Properties of crystals with the zinc-blende structure that contain sulfur: minimum direct gaps

For 6 crystals with the zinc-blende structure that contain sulfur, the minimum direct gaps were computed with HSE06 using VASP, and the results are given in the table. Structural relaxation preceded the calculations and was carried out with PBE. No calculation is involved in the mean atomic mass, which is obtained from the formula of each crystal.

| crystal | minimum direct gap (eV) | mean atomic mass (u) |
|---|---|---|
| HgS | 0.32 | 116.3 |
| CdS | 2.08 | 72.2 |
| CaS | 4.75 | 36.1 |
| ZnS | 3.24 | 48.7 |
| BeS | 6.84 | 20.5 |
| MgS | 4.44 | 28.2 |

As a rule, though with some exceptions, the mean atomic mass is lower for crystals whose minimum direct gap is larger. The tendency does not hold for CaS and MgS: CaS has the larger minimum direct gap of the two, 4.75 eV against 4.44 eV, but its mean atomic mass, 36.1 u, is higher than that of MgS, 28.2 u. The largest minimum direct gap belongs to BeS (6.84 eV), the smallest to HgS (0.32 eV).